Maximum atomic spin moments across crystals that contain phosphorus

The table below lists the maximum atomic spin moments of 11 crystals that contain phosphorus, calculated with LDA in CP2K. The mean atomic mass needs no calculation of this kind, since it is fixed by the formula of each crystal.

```
crystal    structure  max. spin moment of an atom (μB)  mean atomic mass (u)
Mn2AsP         P-6m2                              2.41                  53.9
MnNiP          P-62m                              2.41                  48.2
CrPSe4          C2/m                              3.08                  66.5
CrPO4           Cmcm                              2.97                  24.5
Cr2PIBr2        Pmm2                              3.53                  70.3
Fe3PO7           R3m                              4.15                  28.2
CoPO3           P4mm                              0.00                  27.6
TiP         P6_3/mmc                              0.00                  39.4
NiP2O6         P-31m                              1.61                  24.1
Mn2FeP6C6      P-31m                              2.09                  28.2
FeMoBiP         P3m1                              0.00                  97.9
```

The mean atomic mass and the maximum atomic spin moment show no clear relation in this table. A mean maximum atomic spin moment of 3.19 μB is found for the 3 crystals that contain chromium, compared with 1.58 μB for all other entries.